The table lists the calculated density, formation energy and volume per atom of 7 crystals of two elements, obtained with PBEsol+D3(BJ)-ATM in the unnamed plane-wave code.

| crystal | density (g/cm³) | formation energy (eV/atom) | volume per atom (Å³) |
|---|---|---|---|
| TiTe2 (CdI2 type) | 7.1 | -0.7304 | 23.726 |
| TaS2 (rutile) | 7.1 | -1.0464 | 19.234 |
| TaS2 (P6_3/mmc) | 7.5 | -1.2301 | 18.001 |
| TaS2 (Pa-3) | 7.7 | -0.8049 | 17.674 |
| TaS2 (fluorite) | 7.9 | -0.7076 | 17.263 |
| Rh3Ru (Cu3Au type) | 12.9 | 0.0363 | 13.220 |
| RhRu3 (Cu3Au type) | 12.8 | 0.0795 | 13.169 |

Of all entries, TiTe2 has the largest volume per atom and RhRu3 the smallest volume per atom, with 23.726 Å³ and 13.169 Å³. Where the volume per atom is larger, the density is mostly lower. Rh3Ru runs against this tendency: its volume per atom is larger than that of RhRu3 (13.220 Å³ vs. 13.169 Å³), but its density is higher (12.9 g/cm³ vs. 12.8 g/cm³).